## Table of crystals that contain tellurium with volume per atom, formation energy and density

For 8 crystals that contain tellurium I ran rev-vdW-DF2 calculations in VASP. The table gives the resulting volume per atom, formation energy and density.

| crystal | volume per atom (Å³) | formation energy (eV/atom) | density (g/cm³) |
|---|---|---|---|
| HfTiTeSe3 (P2_1/m) | 24.35 | -1.0859 | 6.7 |
| ZrPdTe4 (P2/m) | 27.57 | -0.4966 | 7.1 |
| GaIn3Te2Se2 (P3m1) | 31.78 | -0.3537 | 5.4 |
| TiTaTe2Se2 (P3m1) | 24.75 | -0.6857 | 7.2 |
| TiReTeSeS2 (P3m1) | 21.04 | -0.6059 | 6.6 |
| Ge4TeSeS2 (Pm) | 23.67 | -0.2450 | 4.9 |
| Sn4Te2Se3S2O (Pm) | 25.28 | -0.3880 | 5.7 |
| Ga4Te5Se (Cm) | 27.26 | -0.1805 | 6.1 |

The density ranges from 4.9 g/cm³ for Ge4TeSeS2 to 7.2 g/cm³ for TiTaTe2Se2. A higher density tends to go with a lower formation energy, though not in every case. Compare Ga4Te5Se and GaIn3Te2Se2. The density of Ga4Te5Se is higher (6.1 g/cm³ against 5.4 g/cm³), but its formation energy, -0.1805 eV/atom, is higher than that of GaIn3Te2Se2, -0.3537 eV/atom. Mean density: 6.8 g/cm³ for the 3 crystals that contain titanium, 5.8 g/cm³ for the rest.